# Computed values: maximum shift of a host atom and outward shift of the neighbours of point defects in crystals that contain magnesium

Here are 11 point defects in crystals that contain magnesium. For each one the table gives the maximum shift of a host atom and outward shift of the neighbours. These are calculated values, from PBEsol runs in Quantum ESPRESSO.

| crystal | crystal structure | defect | max. shift of a host atom (Å) | mean outward shift of neighbours (Å) |
|---|---|---|---|---|
| MgZn2CdO4 | Pm | Mg vacancy, cell of 31 atoms | 1.0 | 0.440 |
| MgZnO2 | P-4m2 | O vacancy, cell of 31 atoms | 0.2 | -0.102 |
| MgGeO3 | C2/m | O vacancy (next to 1 Ge and 2 Mg), cell of 29 atoms | 0.2 | 0.032 |
| MgSiO3 | C2/m | Mg vacancy, cell of 29 atoms | 0.2 | 0.015 |
| MgZn5O6 | R3 | O vacancy (site 4 of 4), cell of 23 atoms | 0.2 | -0.141 |
| Mg2ZnCdO4 | P4/mmm | Cd-on-Mg antisite, cell of 32 atoms | 0.1 | 0.120 |
| MgO | rock salt | Mg vacancy, cell of 31 atoms | 0.1 | 0.100 |
| MgSe | rock salt | Mg vacancy, cell of 31 atoms | 0.1 | 0.053 |
| MgSc4ZnS8 | F-43m | Zn-on-Sc antisite, cell of 28 atoms | 0.0 | -0.030 |
| CaMgO2 | R-3m | O vacancy, cell of 27 atoms | 0.0 | 0.035 |
| Mg3Sn | Cu3Au type | Mg-on-Sn antisite, cell of 32 atoms | 0.0 | 0.019 |

Of all the crystals here, the Mg vacancy in MgZn2CdO4 has the largest outward shift of the neighbours: 0.440 Å. At the other end sits the O vacancy in MgZn5O6, with -0.141 Å. The outward shift of the neighbours says little about the maximum shift of a host atom here. The two do not follow each other in any clear way.